**The outward shift of the neighbours and maximum shift of a host atom of silicon vacancies in crystals that contain germanium**

The table below lists the outward shift of the neighbours and maximum shift of a host atom of 11 silicon vacancies in crystals that contain germanium, all calculated with Tersoff in LAMMPS.

| crystal | crystal structure | defect | mean outward shift of neighbours (Å) | max. shift of a host atom (Å) |
|---|---|---|---|---|
| Si3Ge2 | C2/m | Si vacancy (site 2 of 3), cell of 29 atoms | −0.59 | 2.4 |
| Si5Ge2 | R3m | Si vacancy (site 6 of 10), cell of 41 atoms | −0.47 | 1.2 |
| Si3Ge | Cm | Si vacancy (site 5 of 6), cell of 31 atoms | 0.18 | 0.8 |
| Si3Ge7 | Imm2 | Si vacancy (next to 2 Ge and 2 Si), cell of 29 atoms | −0.19 | 0.6 |
| Si4Ge | C2/m | Si vacancy (site 2 of 4), cell of 29 atoms | 0.18 | 0.2 |
| SiGe | P3m1 | Si vacancy (next to 3 Ge and 1 Si), cell of 23 atoms | 0.15 | 0.2 |
| Si2Ge | P3m1 | Si vacancy (site 4 of 8), cell of 47 atoms | 0.14 | 0.2 |
| Si7Ge3 | C2 | Si vacancy (site 3 of 4), cell of 39 atoms | 0.19 | 0.2 |
| Si5Ge | C2/m | Si vacancy (site 1 of 3), cell of 35 atoms | 0.21 | 0.2 |
| SiGe4 | Imma | Si vacancy, cell of 29 atoms | 0.19 | 0.2 |
| Si2Ge3 | R3m | Si vacancy (site 2 of 4), cell of 29 atoms | 0.16 | 0.2 |

A quick scan shows that the outward shift of the neighbours ranges from −0.59 Å for the Si vacancy in Si3Ge2 up to 0.21 Å for the Si vacancy in Si5Ge. As a general pattern, the outward shift of the neighbours tends to be smaller where the maximum shift of a host atom is larger. Some crystals may not follow it. Not every pair follows it. Compare the Si vacancy in Si3Ge and the Si vacancy in Si2Ge: the maximum shift of a host atom of the Si vacancy in Si3Ge is 0.8 Å, that of the Si vacancy in Si2Ge is 0.2 Å, but for the outward shift of the neighbours we find 0.18 Å for the Si vacancy in Si3Ge and 0.14 Å for the Si vacancy in Si2Ge, so the outward shift of the neighbours of the Si vacancy in Si3Ge is larger.